## Calculated densities of states near the Fermi level for crystals that contain niobium

This entry lists 12 crystals that contain niobium together with their densities of states near the Fermi level, which I obtained from r2SCAN+D3(BJ)-ATM calculations in the unnamed plane-wave code. The mean atomic mass is determined by the formula and is not a computed result.

```
crystal    structure  DOS within 0.2 eV of the Fermi level (states/eV per atom)  mean atomic mass (u)
Nb2CuIr         Pmm2                                                       0.80                   110
NbO2        P6_3/mmc                                                       0.73                    42
NbS        NiAs type                                                       0.64                    62
NbSnS4          P2/m                                                       0.44                    57
TiNb4CN4         R3m                                                       0.42                    49
Zr3NbN4       P4/mmm                                                       0.35                    53
HfTaNbC3        I4mm                                                       0.30                    81
BaCaNb2O6     P4/mmm                                                       0.24                    46
NbSiAs        P4/nmm                                                       0.18                    65
TaNbN2         P-6m2                                                       0.17                    75
Nb2AsP          Imm2                                                       0.16                    73
Ba2NbBiO6     P4/mmm                                                       0.12                    67
```

The density of states near the Fermi level and the mean atomic mass appear unrelated here.